**Calculated mean nearest-neighbour distance, elastic constant C11 and density of crystals that contain antimony**

We calculate the mean nearest-neighbour distance, elastic constant C11 and density of 8 crystals that contain antimony with LDA, using the unnamed code, and collect the results in the table below.

| crystal | mean nearest-neighbour distance (Å) | C11 (GPa) | density (g/cm³) |
|---|---|---|---|
| In4SbAs3 (P-43m) | 2.6430 | 78 | 5.80 |
| In4Sb3P (P-43m) | 2.6560 | 72 | 5.70 |
| In4SbN3 (P-43m) | 2.2687 | 127 | 6.88 |
| MnCo2Sb (Heusler) | 2.5346 | 208 | 9.76 |
| In4Bi3Sb (P-43m) | 2.8362 | 55 | 6.99 |
| In4SbP3 (P-43m) | 2.5726 | 89 | 5.22 |
| SrNbSbS6 (P312) | 2.4857 | 92 | 3.79 |
| Sb2SeO2 (I4/mmm) | 2.4110 | 186 | 7.27 |

The elastic constant C11 is highest for MnCo2Sb, at 208 GPa, and lowest for In4Bi3Sb, at 55 GPa. Crystals with a larger mean nearest-neighbour distance mostly have a lower elastic constant C11. A case that does not fit is the comparison of MnCo2Sb (mean nearest-neighbour distance 2.5346 Å, elastic constant C11 208 GPa) with In4SbN3 (mean nearest-neighbour distance 2.2687 Å, elastic constant C11 127 GPa), where the larger mean nearest-neighbour distance is accompanied by a higher elastic constant C11. Going down the group in the series In4SbN3 127 GPa, In4SbP3 89 GPa, In4SbAs3 78 GPa, we see the elastic constant C11 decrease step by step.

With LDA, the volumes usually come out slightly small and the densities correspondingly slightly high.